Mean nearest-neighbour distance and maximum atomic spin moment for a set of single layers

We have now completed PBEsol calculations in Quantum ESPRESSO for 17 single layers, and the table below gives the resulting mean nearest-neighbour distance and maximum atomic spin moment for each of them.

```
crystal     mean nearest-neighbour distance (Å)  max. spin moment of an atom (μB)
VI3                                      2.7132                             1.934
CoI2                                     2.6080                             0.869
CoPdBr4                                  2.5263                             2.346
CoNiBr4                                  2.5062                             2.427
NiICl                                    2.4964                             1.301
MnFeP2Te6                                2.4928                             3.955
VFeBr6                                   2.4892                             3.618
TiCrBr5Cl                                2.4505                             2.846
ReSeS                                    2.4299                             0.000
CrSBr                                    2.4003                             2.677
TiCrBr2Cl4                               2.3916                             2.815
Cr2BrCl5                                 2.3427                             2.641
CrPCl                                    2.3333                             2.134
VFeCl6                                   2.3308                             3.657
CrPSe4                                   2.2662                             2.664
TiCoBr2O2                                2.1236                             2.333
VF3                                      1.9384                             1.541
```

The maximum atomic spin moment ranges from 0.000 μB for ReSeS up to 3.955 μB for MnFeP2Te6. No consistent trend links the mean nearest-neighbour distance to the maximum atomic spin moment across these crystals. The mean maximum atomic spin moment of the 3 crystals that contain iron is 3.743 μB. The crystals that remain have a mean maximum atomic spin moment of 2.038 μB.